This page lists the Poisson's ratio and bulk modulus of 8 crystals of space group P4/mmm that contain fluorine. I calculated all values with PET-MAD-S 1.6 in UPET 0.3.1.

```
crystal,Poisson's ratio,bulk modulus (GPa)
KWN2F,0.215,157
RbWN2F,0.198,151
CsWN2F,0.186,143
TaSF2,0.328,111
CaPbF4,0.327,77
SnPbF4,0.367,76
Li2ClF,0.222,43
ZnCd2Br4F2,0.352,34
```

I see a general tendency for a higher bulk modulus to go with a lower Poisson's ratio. One case against the trend: for KWN2F the bulk modulus is 157 GPa and the Poisson's ratio is 0.215, for CsWN2F the bulk modulus is 143 GPa and the Poisson's ratio is 0.186. The higher bulk modulus here comes with the higher Poisson's ratio. Averaged over the 3 crystals that contain tungsten, the bulk modulus is 150 GPa, against 68 GPa for the rest. I find a steady drop in bulk modulus along KWN2F 157 GPa, RbWN2F 151 GPa, CsWN2F 143 GPa, as one element moves down its group.